This log entry collects the band gaps of 8 crystals of space group I-42d, calculated at the PBEsol level in FLEUR. No relaxation was part of these runs. The structures had already been relaxed with r2SCAN. The column for mean atomic mass is fixed by each formula and was not calculated.

| crystal | band gap (eV) | mean atomic mass (u) |
|---|---|---|
| MgSiN2 | 3.36 | 20 |
| MgSiP2 | 1.22 | 29 |
| MgSiAs2 | 1.12 | 51 |
| ZnGeP2 | 1.11 | 50 |
| AlInAs2 | 0.70 | 73 |
| SiSn3 | 0.00 | 96 |
| CdSnSb2 | 0.00 | 119 |
| InCuSe2 | 0.00 | 84 |

On the whole, mean atomic mass and band gap move in opposite directions. Where the mean atomic mass is higher, the band gap is mostly smaller. Not every pair follows the tendency. The mean atomic mass of MgSiAs2 is higher than that of ZnGeP2 (51 u versus 50 u), while its band gap of 1.12 eV is larger than the 1.11 eV of ZnGeP2. Among the 3 crystals that contain magnesium, the mean band gap comes to 1.90 eV, while the others have a mean of 0.36 eV.